### Maximum shift of a host atom and outward shift of the neighbours for point defects in crystals that contain titanium

The table below lists the maximum shift of a host atom and outward shift of the neighbours of 16 point defects in crystals that contain titanium, calculated with PBEsol in the unnamed plane-wave code.

```
crystal      crystal structure                                                             defect  max. shift of a host atom (Å)  mean outward shift of neighbours (Å)
TiSiN2O                     Cc                                       Ti vacancy, cell of 39 atoms                          0.788                                   0.2
Ti2MnCdO6                   Pc                                Ti-on-Cd antisite, cell of 40 atoms                          0.374                                  -0.2
Ti5Ge3N               P6_3/mcm                                 N-on-Ge antisite, cell of 36 atoms                          0.342                                  -0.1
Ti2MnFeO6                   R3                         Ti vacancy (site 2 of 2), cell of 39 atoms                          0.295                                   0.2
HfTi3Si8                  C222  Ti-on-Si antisite (next to 2 Hf, 9 Si and 3 Ti), cell of 36 atoms                          0.139                                   0.0
Ba2TiRuO6               P4/mmm                         O vacancy (next to 2 Ru), cell of 29 atoms                          0.123                                   0.0
Ti3W3Sb2                   R32                                        W vacancy, cell of 31 atoms                          0.097                                   0.0
ZrTiCoSi2                I-4m2                                Si-on-Ti antisite, cell of 25 atoms                          0.088                                  -0.1
TiTa2Nb2N5              I4/mmm                N vacancy (next to 2 Ta and 4 Ti), cell of 49 atoms                          0.088                                   0.1
TiPd5Si                 P4/mmm                        Pd vacancy (11-fold site), cell of 27 atoms                          0.077                                   0.0
HfTiMo2Si4                C2/m                                Ti-on-Mo antisite, cell of 32 atoms                          0.068                                   0.0
HfTi2CN2                I4/mmm                                Hf-on-Ti antisite, cell of 30 atoms                          0.059                                   0.0
Ti3Ta3Al2C4               P3m1               Al vacancy (next to 6 Al and 6 Ti), cell of 47 atoms                          0.053                                   0.0
TiTaRu2                 P4/mmm                                Ta-on-Ru antisite, cell of 32 atoms                          0.046                                   0.0
Ti4HgPbC2                P-6m2                                Hg-on-Pb antisite, cell of 32 atoms                          0.025                                   0.0
Ti2TaNbRu4              P4/mmm                                Ti-on-Nb antisite, cell of 32 atoms                          0.025                                   0.0
```

The maximum shift of a host atom and the outward shift of the neighbours vary largely independently of each other in these data.